Point defects in crystals that contain oxygen: distance to the site's neighbours and change in volume per atom

The table lists the distance to the site's neighbours and change in volume per atom of 8 point defects in crystals that contain oxygen. All values were calculated with PBEsol+D3(BJ) in SIESTA.

\begin{tabular}{lrrrr}
\hline
crystal & crystal structure & defect & mean distance to neighbours (Å) & change in volume (\%) \\
\hline
ZnCdO2 & Pmm2 & 10\% In, +1\% biaxial strain in the (100) plane & 2.11 & 0.31 \\
MgZnSn2O6 & R3 & Al-doped, cell of 40 atoms & 1.94 & -0.22 \\
Ag2O3 & Fdd2 & 25\% In & 2.20 & 1.69 \\
MgZnO2 & P-4m2 & Al-doped, cell of 32 atoms & 1.81 & 0.02 \\
Zn3CdO4 & P3m1 & 25\% N & 1.96 & -0.75 \\
Sr6SiGeO2 & Imm2 & 25\% N & 2.48 & 1.32 \\
Li2O & R-3m & Cd-doped, +1.6\% biaxial strain in the (111) plane, cell of 24 atoms & 2.23 & 7.79 \\
MgZn4O5 & R3m & 6.67\% N & 1.99 & 0.63 \\
\hline
\end{tabular}

The change in volume per atom mostly goes up with the distance to the site's neighbours. The tendency does not hold for Zn3CdO4 with 25% N and Al-doped MgZnO2. With 1.96 Å, Zn3CdO4 with 25% N has a larger distance to the site's neighbours than Al-doped MgZnO2 (1.81 Å), while its change in volume per atom, -0.75 %, is smaller than that of Al-doped MgZnO2 (0.02 %).